Values of ionisation energy and mean nearest-neighbour distance for 13 films with (11-20) faces are given below. They were computed with VASP using PBE.

| crystal | crystal structure | film | ionisation energy (eV) | mean nearest-neighbour distance (Å) |
|---|---|---|---|---|
| K2PtSi2(11-20) | P-3m1 | 8.6 Å | 3.580 | 2.665 |
| TiS(11-20) | WC type | 6.5 Å | 3.818 | 2.411 |
| MnCdS2(11-20) | R3m | 8.2 Å | 4.864 | 2.401 |
| AlSb(11-20) | wurtzite | 8.8 Å | 5.046 | 2.669 |
| HgZnTe2(11-20) | R3m | 11.3 Å | 5.066 | 2.700 |
| In2PN(11-20) | P3m1 | 7.8 Å | 5.252 | 2.231 |
| InN(11-20) | – | 7 Å, In at the surface | 5.356 | 2.123 |
| Al2GaInN4(11-20) | P3m1 | 8.1 Å | 5.398 | 1.905 |
| AlN(11-20) | – | 8 Å, Al at the surface | 5.641 | 1.848 |
| AlB2P3(11-20) | P3m1 | 3.4 Å | 5.660 | 1.940 |
| Al4GaP5(11-20) | R3m | 3.9 Å | 5.949 | 2.302 |
| Zn3Cd2S5(11-20) | R3m | 7.9 Å | 6.115 | 2.362 |
| BN(11-20) | wurtzite | 5.1 Å | 6.563 | 1.467 |

Among the crystals listed, ionisation energy is highest for BN(11-20) and lowest for K2PtSi2(11-20), with 6.563 eV and 3.580 eV respectively. Crystals with a larger mean nearest-neighbour distance tend to have a lower ionisation energy. One exception: mean nearest-neighbour distance is 2.362 Å for Zn3Cd2S5(11-20) and 1.905 Å for Al2GaInN4(11-20), while ionisation energy is 6.115 eV for Zn3Cd2S5(11-20) and 5.398 eV for Al2GaInN4(11-20), so the ionisation energy of Zn3Cd2S5(11-20) is higher despite its larger mean nearest-neighbour distance.